Computed values of work function and mean nearest-neighbour distance for films that contain palladium

The following values of work function and mean nearest-neighbour distance were obtained from PBEsol calculations in the unnamed code for 8 films that contain palladium.

| crystal | crystal structure | film | work function (eV) | mean nearest-neighbour distance (Å) |
|---|---|---|---|---|
| PdTe(11-20) | NiAs type | 8.3 Å | 4.78 | 2.6765 |
| YPd2Ge2(100) | I4/mmm | 8.4 Å | 4.34 | 2.5601 |
| Ag3Pd(311) | – | 10 Å, Pd at the surface | 4.91 | 2.7370 |
| Pd3Pt2Te5(11-20) | – | 10 Å, Pt at the surface | 4.72 | 2.6852 |
| Fe2Pd3Te5(11-20) | – | 10 Å, Fe at the surface | 4.62 | 2.5908 |
| Ni2Pd3Te5(11-20) | – | 10 Å, Ni at the surface | 4.62 | 2.5855 |
| NiPdGe2(010) | P2_1/m | 5.3 Å | 4.49 | 2.3387 |
| Pd2Pt7(0001) | P-31m | 20.3 Å | 5.80 | 2.7496 |

Among these crystals, the mean nearest-neighbour distance of Pd2Pt7(0001) is the largest, at 2.7496 Å. That of NiPdGe2(010) is the smallest, at 2.3387 Å. Crystals with a larger mean nearest-neighbour distance tend to have a larger work function as well. An exception is found in YPd2Ge2(100) and NiPdGe2(010): although the mean nearest-neighbour distance of YPd2Ge2(100) is larger (2.5601 Å against 2.3387 Å), its work function is smaller than that of NiPdGe2(010) (4.34 eV against 4.49 eV).